For this report I calculated the outward shift of the neighbours, defect formation energy and maximum shift of a host atom of 8 point defects in crystals that contain zinc, using SevenNet-l3i5 in SevenNet 0.13.0, and the results are gathered in the table below.

| crystal | crystal structure | defect | mean outward shift of neighbours (Å) | defect formation energy (eV) | max. shift of a host atom (Å) |
|---|---|---|---|---|---|
| Cu2ZnSnS4 | I-4 | Zn vacancy, cell of 31 atoms | -0.092 | 2.1 | 0.139 |
| ZnS | P6_3mc | S vacancy (site 1 of 3), cell of 35 atoms | -0.280 | 2.3 | 0.611 |
| MgZnSi2N4 | Pc | Si vacancy (site 2 of 2), cell of 31 atoms | 0.209 | 11.3 | 0.322 |
| MgZnO2 | R-3m | Zn vacancy, +2.4% biaxial strain in the (0001) plane, cell of 27 atoms | 0.144 | 4.2 | 0.149 |
| Mg3Zn2CdO6 | P3m1 | Zn-on-Mg antisite (site 2 of 3), cell of 36 atoms | 0.012 | 2.4 | 0.020 |
| MgZnTeSe | P3m1 | Te vacancy, cell of 35 atoms | 0.183 | 2.4 | 0.593 |
| ZnCdTe2 | R3m | Te vacancy (next to 3 Cd and 1 Zn), cell of 27 atoms | -0.470 | 2.0 | 0.869 |
| Zn2Cd3SeS4 | R3m | S vacancy (site 2 of 4), cell of 29 atoms | 0.068 | 3.1 | 0.733 |

Broadly speaking, the outward shift of the neighbours and the defect formation energy rise together, though there are some exceptions. The Te vacancy in MgZnTeSe goes against this. Its outward shift of the neighbours is larger than that of the S vacancy in Zn2Cd3SeS4 (0.183 Å against 0.068 Å), yet its defect formation energy is lower (2.4 eV against 3.1 eV). The mean outward shift of the neighbours is 0.137 Å for the 4 crystals that contain magnesium and -0.194 Å for all the others. The outward shift of the neighbours is largest for the Si vacancy in MgZnSi2N4, at 0.209 Å, and smallest for the Te vacancy in ZnCdTe2, at -0.470 Å. In these results the defects are neutral, and the energies correspond to atoms being exchanged with the pure elements.